Computed surface energy and mean nearest-neighbour distance: films that contain titanium

Each row of the table below is one of 18 films that contain titanium. The columns give the surface energy and mean nearest-neighbour distance, which we calculated with SevenNet-l3i5 in SevenNet.

```
crystal,crystal structure,film,surface energy (J/m²),mean nearest-neighbour distance (Å)
MgTiO3(0001),R-3,14.0 Å,1.6,1.8845
HfTi2N3(001),Immm,18.3 Å,2.4,2.1306
HfTiN(010),Cmmm,11.2 Å,1.6,2.1352
TiAu(110),Pmma,4.9 Å,0.9,2.6272
Hf3TiC4(11-20),R-3m,4.8 Å,3.3,2.1923
ZrTi2(11-20),P-6m2,7.0 Å,1.3,2.7784
ZrTiMo2C4(010),C2/m,4.6 Å,2.7,2.0619
TiZn3(111),Cu3Au type,13.4 Å,1.2,2.7242
TiAl2(010),Cmmm,6.1 Å,1.5,2.7345
Sr2TiO4(001),I4/mmm,6.3 Å,0.7,2.1757
ZrTiO4(100),C2/m,15.6 Å,0.7,1.9536
TiCu(100),P4/nmm,7.8 Å,1.9,2.5614
Ti3Sn(10-11),P6_3/mmc,6.9 Å,1.4,2.7573
TiO2(100),P4_2/mnm,9.2 Å,0.6,1.8540
TiNbO4(010),Cmmm,10.2 Å,0.6,1.9466
TiSi(010),Cmmm,12.3 Å,1.2,2.6362
TiMo(010),Cmmm,13.9 Å,1.9,2.7140
ZrTiN(010),Cmmm,7.7 Å,1.5,2.1418
```

Of all the crystals, ZrTi2(11-20) had the largest mean nearest-neighbour distance (2.7784 Å), while TiO2(100) had the smallest (1.8540 Å). We looked for a trend between the surface energy and the mean nearest-neighbour distance and did not find one in this table.